Below are transverse speed of sound and volume per atom for 8 crystals that contain cadmium. The values were computed with AM05, using VASP 6.6.1.

\begin{tabular}{lrr}
\hline
crystal & transverse speed of sound (km/s) & volume per atom (Å³) \\
\hline
CdS (wurtzite) & 1.96 & 25.1 \\
CdHg3Te4 (P-43m) & 1.41 & 35.0 \\
CdTe (zinc blende) & 1.58 & 34.7 \\
CdSe (zinc blende) & 1.70 & 28.5 \\
Cd2SeS (P-4m2) & 1.83 & 26.7 \\
CdS (zinc blende) & 1.98 & 25.1 \\
Zn3CdTe4 (P-43m) & 1.90 & 29.7 \\
Cd2PbSe2S (P-3m1) & 1.92 & 23.5 \\
\hline
\end{tabular}

Volume per atom and transverse speed of sound tend to move in opposite directions: where volume per atom is larger, transverse speed of sound is mostly lower. CdS (zinc blende) and Cd2PbSe2S depart from this. The volume per atom of CdS (zinc blende) is larger (25.1 Å³ against 23.5 Å³), but its transverse speed of sound is higher (1.98 km/s against 1.92 km/s). The series CdS (zinc blende) 1.98 km/s, CdSe 1.70 km/s, CdTe 1.58 km/s replaces one element by the next below it in its group. The transverse speed of sound falls at each step.